For 6 crystals of space group P3m1 that contain hydrogen, the minimum direct gaps were calculated with FLEUR at the PBEsol level. The results are given in the table. The geometries used were obtained from a preceding relaxation with r2SCAN. Unlike the other quantities, the mean atomic mass follows from the composition alone and was not obtained from the calculations.

```
crystal	mean atomic mass (u)	minimum direct gap (eV)
CsMgBiH6	41.4	2.9
KMgBiH6	30.9	2.7
SrAlGeH	47.1	1.3
SrAlSiH	35.9	1.3
SrAlSnH	58.6	1.2
SrGaSnH	69.3	0.5
```

The largest minimum direct gap in the table is found for CsMgBiH6 (2.9 eV), and the smallest for SrGaSnH (0.5 eV). A tendency is observed for the minimum direct gap to be smaller where the mean atomic mass is higher. Not every pair fits. For CsMgBiH6 the mean atomic mass is 41.4 u and the minimum direct gap is 2.9 eV. For KMgBiH6 they are 30.9 u and 2.7 eV. The minimum direct gap of CsMgBiH6 is larger, although its mean atomic mass is higher.